For 13 crystals with the rock-salt structure I calculated the Debye temperature, elastic constant C12, lattice parameter a and elastic constant C44 with SevenNet-l3i5, using SevenNet. The results are in the table below.

| crystal | elastic Debye temperature (K) | C12 (GPa) | a (Å) | C44 (GPa) |
|---|---|---|---|---|
| ScN | 837.9 | 110.7 | 4.511 | 146.0 |
| TaC | 491.9 | 158.3 | 4.481 | 113.1 |
| HfN | 430.4 | 145.3 | 4.537 | 91.5 |
| LaN | 327.9 | 109.1 | 5.307 | 66.4 |
| CuO | 362.6 | 162.4 | 4.237 | 65.9 |
| MgS | 512.8 | 47.6 | 5.228 | 47.2 |
| MnS | 392.4 | 14.9 | 5.120 | 33.9 |
| CdSe | 233.4 | 45.6 | 5.749 | 26.2 |
| PbS | 204.4 | 21.5 | 6.009 | 15.9 |
| LaS | 261.8 | 33.3 | 5.879 | 14.0 |
| YS | 303.7 | 44.6 | 5.541 | 13.9 |
| NaCl | 298.1 | 13.9 | 5.691 | 12.4 |
| GdBi | 151.9 | 14.5 | 6.408 | 9.4 |

Of all entries, ScN has the highest Debye temperature, at 837.9 K, and GdBi has the lowest, at 151.9 K. Crystals with a larger lattice parameter a mostly have a lower Debye temperature, though not in every case. One exception is MgS: its lattice parameter a is larger than that of CuO (5.228 Å against 4.237 Å), yet its Debye temperature is higher (512.8 K against 362.6 K). For the crystals that contain nitrogen, 3 in all, the Debye temperature averages 532.1 K. For the remaining ones it averages 321.3 K. The lattice parameter a hardly separates ScN (4.511 Å) from HfN (4.537 Å). The Debye temperature does: 837.9 K against 430.4 K.